We calculated elastic constant C12, Debye temperature and Fermi velocity for 9 crystals that contain tantalum. The runs used PBEsol in the unnamed code. Results are in the table.

| crystal | C12 (GPa) | elastic Debye temperature (K) | mean Fermi velocity (×10⁵ m/s) |
|---|---|---|---|
| TaAl2Ru (I-4m2) | 159 | 356.45 | 4.37 |
| TaCuRhRu (P4mm) | 246 | 377.52 | 3.84 |
| TaGaN2 (P3m1) | 119 | 391.71 | 3.94 |
| TiTaIrMo (F-43m) | 147 | 396.15 | 4.83 |
| TaVC2 (R3m) | 178 | 418.89 | 3.44 |
| TaMoCS (P3m1) | 151 | 567.87 | 5.20 |
| TiTaB2 (P4/mmm) | 205 | 569.84 | 7.05 |
| TaSiN2 (P3m1) | 154 | 575.30 | 2.08 |
| TaAlC2 (P4/mmm) | 176 | 663.80 | 4.98 |

TiTaB2 has the highest Fermi velocity in the table, at 7.05 ×10⁵ m/s. TaSiN2 has the lowest, at 2.08 ×10⁵ m/s. In this table the Debye temperature and the Fermi velocity show no clear relation. Compare TaMoCS and TaSiN2. Debye temperature: 567.87 K and 575.30 K, almost equal. Fermi velocity: 5.20 ×10⁵ m/s and 2.08 ×10⁵ m/s, clearly apart.